Comparing crystals of space group Pm by volume per atom, density and shear modulus

Below are 11 crystals of space group Pm with their volume per atom, density and shear modulus, as calculated in tblite 0.8.0 with GFN1-xTB.

```
crystal      volume per atom (Å³)  density (g/cm³)  shear modulus (GPa)
TiSi8SnC10                 11.402            3.724                110.4
Nb2Mo2Se5S                 18.774            7.117                 39.6
Al3BAs2P2                  18.951            3.325                 36.9
Al8As3P5                   21.420            2.885                 34.3
Si10GeSn4C                 21.836            3.994                 30.4
Ga8As3P5                   23.003            4.229                 34.7
AlGa5As6                   23.662            4.825                 26.9
AlGa3SbAs2P                24.117            4.637                 29.0
Si7GeSn4                   25.172            4.090                 25.8
In8As3P5                   27.089            4.974                 21.2
SiGe4Sn2Pb                 27.736            5.712                 21.8
```

Of all crystals in the table, TiSi8SnC10 has the highest shear modulus (110.4 GPa) and In8As3P5 the lowest shear modulus (21.2 GPa). On the whole, the shear modulus and the volume per atom move in opposite directions: a higher shear modulus tends to come with a smaller volume per atom. Ga8As3P5 and Al8As3P5 go the other way. Although the shear modulus of Ga8As3P5 (34.7 GPa) is higher than that of Al8As3P5 (34.3 GPa), the volume per atom of Ga8As3P5 (23.003 Å³) is larger than that of Al8As3P5 (21.420 Å³). Here is a series where one element moves down its group: Al8As3P5 34.3 GPa, Ga8As3P5 34.7 GPa, In8As3P5 21.2 GPa. The shear modulus goes up at some steps and down at others.